## Calculated degree of spin polarisation near the Fermi level, density of states near the Fermi level and net spin moment per atom of crystals of space group Pmmm that contain platinum

This table lists the degree of spin polarisation near the Fermi level, density of states near the Fermi level and net spin moment per atom of 8 crystals of space group Pmmm that contain platinum. All values were calculated with PBE in FLEUR MaX-R8.1. All crystal structures were first relaxed with PBEsol, and the calculations were then done on those structures.

```
crystal      degree of spin polarisation (%)  DOS within 0.2 eV of the Fermi level (states/eV per atom)  net moment per atom (μB)
MnFePd5Pt                                 10                                                       0.72                       1.1
Mn2Ni4PdPt                                10                                                       0.96                       1.2
Mn2Ni5Pt                                  14                                                       1.03                       1.1
Mn2FePt3                                  16                                                       0.89                       1.9
MnPd2Pt2Ru3                               21                                                       1.20                       0.2
MnFe2Ni2Pt3                               36                                                       0.82                       1.4
CoNiPt2                                   51                                                       1.14                       0.8
CoNiCuPt                                  64                                                       1.26                       0.7
```

The density of states near the Fermi level ranges from 0.72 states/eV per atom for MnFePd5Pt to 1.26 states/eV per atom for CoNiCuPt. The net spin moment per atom and the density of states near the Fermi level mostly move in opposite directions: a larger net spin moment per atom usually comes with a lower density of states near the Fermi level. Mn2FePt3 and MnFePd5Pt are an example where the tendency fails: the net spin moment per atom of Mn2FePt3 is larger (1.9 μB against 1.1 μB), and still its density of states near the Fermi level, 0.89 states/eV per atom, is higher than the 0.72 states/eV per atom found for MnFePd5Pt. Of the crystals in the table, 3 contain iron. Their density of states near the Fermi level averages 0.81 states/eV per atom, while the other crystals average 1.12 states/eV per atom.

Some of the crystals listed exist only on paper. Calculations like these do not show which of them can be made.